This memo covers 16 crystals that contain thallium. Their elastic constant C44 and electronic permittivity come from PBEsol calculations run in VASP and are given in the table that follows.

```
crystal           structure  C44 (GPa)  electronic relative permittivity
NaTlGeF6              F-43m      13.16                             2.344
LiTlGeF6              F-43m      18.52                             2.518
Tl2SiF6               Fm-3m       5.98                             2.681
KTlCl2                P-3m1      12.64                             3.262
ZnTlF3     cubic perovskite      32.31                             3.518
CsTlICl                P4mm       0.91                             3.844
CsTiTlCl6              P3m1       2.90                             3.947
KTlI2                 P-3m1      10.97                             4.157
TlTcO4               I4_1/a      10.97                             4.307
CsTiTlBr6              P3m1       1.27                             4.863
TlBr              rock salt       3.02                             5.375
Tl3IBr2               P-6m2      12.97                             5.595
Tl2IBr               P4/mmm       2.76                             5.964
Tl3I2Br              P4/mmm       8.06                             7.424
LaTlSe2                R-3m      26.40                             8.148
YTlSe2                 R-3m      31.12                             8.664
```

- Knowing the electronic permittivity of a crystal in this set does not tell you much about its elastic constant C44.
- Group the rows into the 4 crystals that contain fluorine and the rest. The first group has a mean electronic permittivity of 2.765, the second a mean of 5.463.
- The electronic permittivity spans a range from 2.344 for NaTlGeF6 up to 8.664 for YTlSe2.